**Computed bulk modulus, longitudinal speed of sound, Poisson's ratio and Debye temperature for crystals that contain nitrogen**

Listed below are 9 crystals that contain nitrogen with their bulk modulus, longitudinal speed of sound, Poisson's ratio and Debye temperature, each worked out in UPET with PET-OMAD-S+D3(BJ).

| crystal | structure | bulk modulus (GPa) | longitudinal speed of sound (km/s) | Poisson's ratio | elastic Debye temperature (K) |
|---|---|---|---|---|---|
| Hf2SiN4 | I-42d | 197.3 | 6.005 | 0.302 | 466 |
| ScAl3In4N8 | Pm | 160.3 | 6.603 | 0.333 | 468 |
| Zn2SiSnN4 | Pc | 175.8 | 6.909 | 0.296 | 547 |
| YSc2InN4 | Cmmm | 193.9 | 7.704 | 0.238 | 651 |
| YSc3InN5 | Cm | 191.6 | 7.936 | 0.226 | 684 |
| YSc4InN6 | Cm | 193.6 | 8.218 | 0.215 | 720 |
| YSc2N3 | P-3m1 | 197.9 | 8.877 | 0.188 | 792 |
| YSc6N7 | R-3m | 198.7 | 9.375 | 0.171 | 862 |
| ScAl3N4 | Pm-3m | 232.2 | 10.921 | 0.163 | 1092 |

Of all the crystals in the table, ScAl3N4 has the highest Debye temperature at 1092 K, while Hf2SiN4 has the lowest Debye temperature at 466 K. There are no exceptions in this table: the ranking by longitudinal speed of sound and the ranking by Debye temperature are identical.